Listed below are the densities of states near the Fermi level of 20 crystals of two elements. The values were calculated with FLEUR at the LDA (VWN) level. Structural relaxation was performed separately, using LDA, before the properties were computed. The mean atomic mass column is determined by the formula of each crystal, not by the calculations.

<table>
<tr><th>crystal</th><th>structure</th><th>DOS within 0.2 eV of the Fermi level (states/eV per atom)</th><th>mean atomic mass (u)</th></tr>
<tr><td>DyY</td><td>WC type</td><td>6.58</td><td>126</td></tr>
<tr><td>DyY</td><td>R-3m</td><td>6.27</td><td>126</td></tr>
<tr><td>FeNi</td><td>CsCl type</td><td>1.58</td><td>57</td></tr>
<tr><td>FePd</td><td>CsCl type</td><td>1.51</td><td>81</td></tr>
<tr><td>CoMo2</td><td>fluorite</td><td>1.25</td><td>84</td></tr>
<tr><td>ZrNi5</td><td>F-43m</td><td>1.10</td><td>64</td></tr>
<tr><td>HfNi5</td><td>F-43m</td><td>1.05</td><td>79</td></tr>
<tr><td>TiNi5</td><td>F-43m</td><td>1.03</td><td>57</td></tr>
<tr><td>RhRu2</td><td>C2/c</td><td>0.83</td><td>102</td></tr>
<tr><td>Ti2Ag</td><td>I4/mmm</td><td>0.74</td><td>68</td></tr>
<tr><td>Zr2Au</td><td>I4/mmm</td><td>0.54</td><td>126</td></tr>
<tr><td>YPb3</td><td>Cu3Au type</td><td>0.53</td><td>178</td></tr>
<tr><td>NiCu4</td><td>C2/m</td><td>0.43</td><td>63</td></tr>
<tr><td>TiO</td><td>C2/m</td><td>0.40</td><td>32</td></tr>
<tr><td>Ta2N</td><td>I4_1/amd</td><td>0.39</td><td>125</td></tr>
<tr><td>MoP</td><td>WC type</td><td>0.38</td><td>63</td></tr>
<tr><td>VMn</td><td>CsCl type</td><td>0.36</td><td>53</td></tr>
<tr><td>YAl3</td><td>Cu3Au type</td><td>0.30</td><td>42</td></tr>
<tr><td>HfC</td><td>rock salt</td><td>0.15</td><td>95</td></tr>
<tr><td>TaN</td><td>WC type</td><td>0.04</td><td>97</td></tr>
</table>

The mean atomic masses are not ordered in any evident manner by the densities of states near the Fermi level.